## Results for point defects in crystals that contain platinum: density of states near the Fermi level and substitution energy

This table covers 15 point defects in crystals that contain platinum. The density of states near the Fermi level and substitution energy shown for each were computed with PBEsol, and the runs were done in VASP 6.6.1.

| crystal | crystal structure | defect | DOS within 0.4 eV of the Fermi level (states/eV per atom) | substitution energy (eV) |
|---|---|---|---|---|
| MnNi9Pt2 | Cmmm | Co-doped, cell of 24 atoms | 1.36 | 0.365 |
| MnFe3Ni2Pt2 | Pmmm | Cu-doped, cell of 32 atoms | 1.13 | 0.866 |
| Pt2WMo | Pmm2 | Pb-doped, cell of 32 atoms | 0.64 | 2.393 |
| PtIrO4 | Cmmm | Cl-doped, cell of 24 atoms | 0.55 | 2.971 |
| NiPt4Mo2Si5 | Pm | Ge-doped, cell of 24 atoms | 0.47 | 0.508 |
| PdPtSi | C2/m | Zn-doped, cell of 24 atoms | 0.44 | 1.517 |
| GaInPt | half-Heusler | Zn-doped, cell of 24 atoms | 0.42 | 0.203 |
| HgPtSn | half-Heusler | Zn-doped, cell of 24 atoms | 0.39 | 0.583 |
| Al4NiPtIrRu | Pmmm | Au-doped, cell of 32 atoms | 0.36 | 1.559 |
| ZrPtSi2 | Pmn2_1 | Ir-doped, cell of 32 atoms | 0.34 | -0.072 |
| Al3NiPt | P3m1 | Fe-doped, cell of 30 atoms | 0.32 | 1.981 |
| PdPtSiGe | Pm | Fe-doped, cell of 32 atoms | 0.27 | 0.514 |
| CoPtSi2 | Pmn2_1 | Ag-doped, cell of 32 atoms | 0.27 | 2.479 |
| Pt2Si | I4/mmm | As-doped, cell of 24 atoms | 0.27 | 2.030 |
| Pt2PbO4 | P-1 | Sn-doped, cell of 28 atoms | 0.22 | -0.923 |

Of all the crystals listed, Cl-doped PtIrO4 has the highest substitution energy (2.971 eV) and Sn-doped Pt2PbO4 the lowest (-0.923 eV). In this table there is no clear relation between the density of states near the Fermi level and the substitution energy.

These are neutral defects, and the energies assume that atoms are exchanged with the pure elements.